Calculations with PW91 in SIESTA were carried out for 13 crystals of three elements, and the resulting degree of spin polarisation near the Fermi level and maximum atomic spin moment are collected in the table. Geometries were taken from a previous relaxation with PBE.

```
crystal           degree of spin polarisation (%)  max. spin moment of an atom (μB)
Ti2CrN3 (Immm)                                 15                               2.2
Ba2CuSe3 (P-6)                                 19                               0.2
TiCrCo4 (F-43m)                                25                               2.8
MnCoNi2 (Pmmm)                                 35                               3.3
Ba2CuS3 (P-6)                                  36                               0.3
MnMoN2 (P-6m2)                                 47                               2.8
Co4NiRh (Cm)                                   56                               1.7
Fe2CoPd (P4/mmm)                               56                               3.0
Mn2CoPd (P4/mmm)                               65                               3.7
Fe2Co3Au3 (Pmmm)                               66                               3.0
VWO4 (Cmmm)                                    68                               1.7
TiNbO4 (I-4m2)                                 75                               0.5
TiVO4 (Cmmm)                                  100                               1.0
```

In this set of crystals, maximum atomic spin moment and degree of spin polarisation near the Fermi level do not appear to be related in any clear way. The mean maximum atomic spin moment is 2.9 μB for the 6 crystals that contain cobalt and 1.2 μB for all others in the table. The smallest maximum atomic spin moment is obtained for Ba2CuSe3 (0.2 μB) and the largest maximum atomic spin moment for Mn2CoPd (3.7 μB).